For 9 crystals that contain selenium, the table gives the density, formation energy and volume per atom. These are calculated values, obtained with PET-MAD-S 1.6 in UPET. The mean atomic mass column is read off the formula of each crystal and was not calculated.

```
crystal        structure  density (g/cm³)  mean atomic mass (u)  formation energy (eV/atom)  volume per atom (Å³)
Mg3Cd3Te2SeS3       P31m             4.17                 70.04                     -1.0332                 27.88
Zn6TeSeS4           P3m1             4.68                 60.59                     -0.8835                 21.50
SrSnSe2             R-3m             5.15                 91.07                     -1.3567                 29.38
Sn4SeS3            Pm-3m             5.30                 81.25                     -0.4140                 25.43
Cd5Te3Se2            R3m             5.62                110.28                     -0.6385                 32.60
Sn7Se5S2            C2/m             5.74                 92.14                     -0.4157                 26.65
In2CdSe4           I-4m2             6.19                 93.99                     -0.5606                 25.20
SnPb2Se3           P-3m1             7.36                128.34                     -0.5942                 28.94
Hg7Te5SeS             Cm             7.70                153.80                     -0.2079                 33.19
```

The volume per atom ranges from 21.50 Å³ for Zn6TeSeS4 up to 33.19 Å³ for Hg7Te5SeS. There is a tendency for the mean atomic mass and the volume per atom to rise together: crystals with a higher mean atomic mass usually have a larger volume per atom. In2CdSe4 and Mg3Cd3Te2SeS3 go against the tendency. Although the mean atomic mass of In2CdSe4 is higher (93.99 u versus 70.04 u), its volume per atom is smaller than that of Mg3Cd3Te2SeS3 (25.20 Å³ versus 27.88 Å³).